### Defect formation energy and outward shift of the neighbours across point defects in crystals that contain scandium

For 11 point defects in crystals that contain scandium, the defect formation energy and outward shift of the neighbours below were calculated with MACE-MPA-0 in MACE.

<table>
<tr><th>crystal</th><th>crystal structure</th><th>defect</th><th>defect formation energy (eV)</th><th>mean outward shift of neighbours (Å)</th></tr>
<tr><td>ScBi2SbTe4Se2</td><td>–</td><td>Sb-on-Bi antisite (6-fold site), sheet, cell of 20 atoms</td><td>0.376</td><td>−0.07</td></tr>
<tr><td>ScF3</td><td>ReO3 type</td><td>F vacancy, cell of 31 atoms</td><td>0.614</td><td>0.02</td></tr>
<tr><td>ScAg</td><td>CsCl type</td><td>Ag vacancy, cell of 31 atoms</td><td>0.905</td><td>−0.05</td></tr>
<tr><td>ScAlN2</td><td>R3m</td><td>Sc vacancy, cell of 27 atoms</td><td>8.150</td><td>0.17</td></tr>
<tr><td>ThSc3As4</td><td>Pm-3m</td><td>As vacancy (next to 4 Sc and 2 Th), cell of 31 atoms</td><td>3.178</td><td>0.06</td></tr>
<tr><td>ScCuSi</td><td>P-62m</td><td>Cu-on-Si antisite (next to 3 Cu and 6 Sc), cell of 27 atoms</td><td>1.704</td><td>0.00</td></tr>
<tr><td>Y2ScAlN4</td><td>R-3m</td><td>Y-on-Sc antisite, cell of 32 atoms</td><td>0.847</td><td>0.06</td></tr>
<tr><td>ScTiN2</td><td>R-3m</td><td>Ti-on-Sc antisite, cell of 28 atoms</td><td>0.447</td><td>−0.04</td></tr>
<tr><td>Sc2SO2</td><td>P6_3/mmc</td><td>O vacancy, cell of 29 atoms</td><td>5.802</td><td>0.14</td></tr>
<tr><td>ScAl2InO6</td><td>R3</td><td>In-on-Al antisite (site 2 of 2), cell of 40 atoms</td><td>4.519</td><td>0.17</td></tr>
<tr><td>YSc2In2N5</td><td>R3m</td><td>Y-on-In antisite (site 1 of 2), cell of 30 atoms</td><td>−4.138</td><td>0.04</td></tr>
</table>

The 3 crystals that contain aluminium have a mean outward shift of the neighbours of 0.13 Å, the others one of 0.01 Å. As a rule, a higher defect formation energy goes with a larger outward shift of the neighbours in this table. One exception: the Ag vacancy in ScAg has a higher defect formation energy than the Y-on-In antisite in YSc2In2N5 (0.905 eV against −4.138 eV), while its outward shift of the neighbours is smaller (−0.05 Å against 0.04 Å).

Each defect is neutral, and its energy assumes that atoms are exchanged with the pure elements.